# Density of states near the Fermi level and volume per atom of crystals that contain tungsten

Table 1 lists the density of states near the Fermi level and volume per atom of 14 crystals that contain tungsten, calculated at the PBEsol level with GPAW 26.7.0. The column of mean atomic masses follows from the composition alone and required no calculation.

```
crystal	DOS within 0.2 eV of the Fermi level (states/eV per atom)	volume per atom (Å³)	mean atomic mass (u)
IrW (CsCl type)	1.6	15.203	188.0
TaW (R-3m)	1.1	17.065	182.4
Cu2Ir2W3Mo (Pm)	0.7	14.181	144.9
WMo (Amm2)	0.5	15.508	139.9
TaRh6W (P4/mmm)	0.6	14.162	122.8
WMo3 (Pmma)	0.6	15.418	117.9
TiWGe (P-62m)	0.9	15.454	101.4
HfAl2W3C2 (P3m1)	0.4	13.764	101.0
WSiGe (P4/mmm)	0.2	14.169	94.9
TaWMoP3 (Amm2)	0.4	14.658	92.3
CoW2B2 (Immm)	0.5	10.104	89.6
NbW4C5 (P-6m2)	0.3	10.469	88.8
NbCo6W (P-6m2)	1.0	11.362	78.8
VW2Si4Ge2 (C2/m)	0.3	13.671	75.1
```

Across the table, mean atomic mass and volume per atom broadly rise together. Exceptions do occur. Cu2Ir2W3Mo has a higher mean atomic mass than TiWGe (144.9 u against 101.4 u), yet its volume per atom is smaller (14.181 Å³ against 15.454 Å³). A further exception is IrW compared with WMo: its mean atomic mass is higher (188.0 u against 139.9 u), yet its volume per atom is smaller (15.203 Å³ against 15.508 Å³). Calculations of this kind do not show whether all of these crystals can be made, and some of them exist only on paper.